Net spin moments per atom for a set of crystals of space group P6/mmm

This table gathers calculated values of net spin moments per atom for 7 crystals of space group P6/mmm. The calculations used PW91 and were run in FLEUR MaX-R8.1. All structures had been relaxed with PBE before these calculations. Unlike the other columns, the mean atomic mass follows from the composition.

\begin{tabular}{lrr}
\hline
crystal & mean atomic mass (u) & net moment per atom (μB) \\
\hline
FeSi & 42.0 & 0.56 \\
YMn6Si4Ge2 & 52.0 & 0.85 \\
Zn4FeCu & 63.5 & 0.38 \\
FeGe & 64.2 & 0.66 \\
YMn6Si2Ge2Sn2 & 66.0 & 0.90 \\
YMn6Ge2Sn4 & 79.9 & 0.94 \\
FeSn & 87.3 & 0.93 \\
\hline
\end{tabular}

Among these crystals, YMn6Ge2Sn4 has the largest net spin moment per atom (0.94 μB) and Zn4FeCu the smallest (0.38 μB). The mean atomic mass and the net spin moment per atom broadly rise together: where the mean atomic mass is higher, the net spin moment per atom is mostly larger. Compare Zn4FeCu and FeSi: the mean atomic mass is higher for Zn4FeCu (63.5 u against 42.0 u), while the net spin moment per atom of Zn4FeCu is smaller (0.38 μB against 0.56 μB). For the 3 crystals that contain tin, the net spin moment per atom averages 0.92 μB. The other crystals average 0.61 μB. The series FeSi 0.56 μB, FeGe 0.66 μB, FeSn 0.93 μB shows a net spin moment per atom that increases at every step down the group. With almost equal mean atomic masses of 63.5 u and 64.2 u, Zn4FeCu and FeGe still differ clearly in net spin moment per atom: 0.38 μB against 0.66 μB. Whether each of these crystals can actually be made is not settled by such calculations, and some are known only on paper.